# Computed minimum direct gap and mean nearest-neighbour distance of selected crystals of space group Pnma

We calculated the minimum direct gap and mean nearest-neighbour distance of 19 crystals of space group Pnma with r2SCAN, using the unnamed code. The table shows the results. The column for mean atomic mass follows from the formula of each crystal and does not depend on the calculations.

```
crystal  minimum direct gap (eV)  mean nearest-neighbour distance (Å)  mean atomic mass (u)
BaI2                       3.851                               3.5410                 130.4
BaBr2                      4.803                               3.2910                  99.0
BaCl2                      5.568                               3.1285                  69.4
Bi2Se3                     1.282                               2.7664                 131.0
TlAgS                      0.644                               2.7225                 114.8
SnS                        1.506                               2.6341                  75.4
BaF2                       7.748                               2.6340                  58.4
Sb2Se3                     1.213                               2.6319                  96.1
In2Se3                     1.319                               2.5963                  93.3
AgSbSe                     0.184                               2.5941                 102.9
SrHfO3                     4.784                               2.1713                  62.8
ScBiO3                     3.382                               2.1436                  60.4
HfO2                       3.975                               2.1375                  70.2
MgH2                       4.116                               1.9829                   8.8
ScAlO3                     4.038                               1.8379                  24.0
Li2HIO                     5.012                               1.7077                  31.6
ScHO2                      5.261                               1.4572                  19.5
GaHO2                      4.381                               1.3988                  25.7
AlHO2                      6.578                               1.3795                  15.0
```

Among these crystals, the minimum direct gap is largest for BaF2 (7.748 eV) and smallest for AgSbSe (0.184 eV). As a tendency, the minimum direct gap decreases as the mean atomic mass increases, so crystals with a higher mean atomic mass mostly show a smaller minimum direct gap.

The tendency does not hold for BaBr2 and ScBiO3. Although the mean atomic mass of BaBr2 is higher (99.0 u against 60.4 u), its minimum direct gap is larger (4.803 eV against 3.382 eV). The 4 crystals that contain selenium have a mean minimum direct gap of 1.000 eV, while the others have one of 4.376 eV.